For 11 crystals that contain scandium, we calculated band gaps with RPBE as implemented in SIESTA, and the results are collected below. The structures used here had already been relaxed with PBEsol. Unlike the other columns, the mean atomic mass needs no calculation, since the formula fixes it.

```
crystal	mean atomic mass (u)	band gap (eV)
La2ScAlO6 (P4/mcc)	45	3.45
Mg3ScAlO6 (R3m)	22	2.87
ScGa2B3N6 (Cm)	25	2.57
Sc2AlGa3N6 (P3m1)	34	1.43
YScIn2N4 (P3m1)	52	1.30
Sc2ZnS4 (spinel)	41	0.60
ScTaNb2Mn2 (Imm2)	87	0.00
Sc3ZrHf4Si4Ge4 (Cm)	84	0.00
ScZrHf2Si2Ge2 (Pm)	87	0.00
ScTaC2 (R-3m)	62	0.00
ScHfSiGe (Pmn2_1)	81	0.00
```

If we split the table, the 3 crystals that contain aluminium average 2.58 eV in band gap, the remaining ones 0.56 eV. On the whole, a crystal with a larger band gap usually has a lower mean atomic mass. The tendency does not hold for La2ScAlO6 and ScGa2B3N6. The band gap is 3.45 eV for La2ScAlO6 and 2.57 eV for ScGa2B3N6, while the mean atomic mass is 45 u and 25 u respectively, so the mean atomic mass of La2ScAlO6 is higher. As a rule, RPBE underestimates band gaps compared with measurement.